# Listing of density, lattice parameter a, maximum zone-centre phonon frequency without LO shift and elastic constant C11 for crystals of space group P-4m2

The table lists density, lattice parameter a, maximum zone-centre phonon frequency without LO shift and elastic constant C11 for 7 crystals of space group P-4m2, calculated with MEAM in LAMMPS 22 Jul 2025.

| crystal | density (g/cm³) | a (Å) | max. phonon at Γ, no LO shift (cm⁻¹) | C11 (GPa) |
|---|---|---|---|---|
| Mn2Co3Ni3 | 8.53 | 3.5604 | 296 | 251 |
| Fe2Co3Ni3 | 8.54 | 3.5604 | 301 | 280 |
| CrFe2Co2Ni7 | 8.55 | 3.5505 | 299 | 270 |
| MnFe2Co2Ni7 | 8.55 | 3.5534 | 300 | 271 |
| MnFeCo3Ni3 | 8.55 | 3.5426 | 293 | 263 |
| FeCo4Ni3 | 8.70 | 3.5520 | 306 | 281 |
| MnCo4Ni3 | 8.70 | 3.5431 | 304 | 268 |

The highest elastic constant C11 belongs to FeCo4Ni3 (281 GPa), the lowest to Mn2Co3Ni3 (251 GPa). As a rule, where the maximum zone-centre phonon frequency without LO shift is higher, the elastic constant C11 is higher too. Exceptions exist, among them MnCo4Ni3 and MnFe2Co2Ni7. The maximum zone-centre phonon frequency without LO shift of MnCo4Ni3 is higher (304 cm⁻¹ versus 300 cm⁻¹), while its elastic constant C11 is lower (268 GPa versus 271 GPa). Splitting the table gives a mean elastic constant C11 of 263 GPa for the 4 crystals that contain manganese and 277 GPa for the rest.